Calculated Fermi velocity and lattice parameter c of crystals of the CdI2 type

Below are calculated values of the Fermi velocity and lattice parameter c for 9 crystals of the CdI2 type. The method is rev-vdW-DF2, and the program is VASP 6.6.1.

| crystal | mean Fermi velocity (×10⁵ m/s) | c (Å) |
|---|---|---|
| CoN2 | 3.2 | 3.8754 |
| TaSe2 | 5.3 | 6.2779 |
| NbS2 | 4.6 | 5.8447 |
| MgSe2 | 3.9 | 4.6629 |
| ZrTe2 | 4.8 | 6.6593 |
| FeI2 | 1.0 | 6.7104 |
| TaO2 | 3.2 | 4.7285 |
| TaS2 | 5.4 | 5.8932 |
| RuSe2 | 2.7 | 5.3024 |

At the top of the range in lattice parameter c stands FeI2, with 6.7104 Å. At the bottom stands CoN2, with 3.8754 Å. In this table, the lattice parameter c and the Fermi velocity show no clear relation.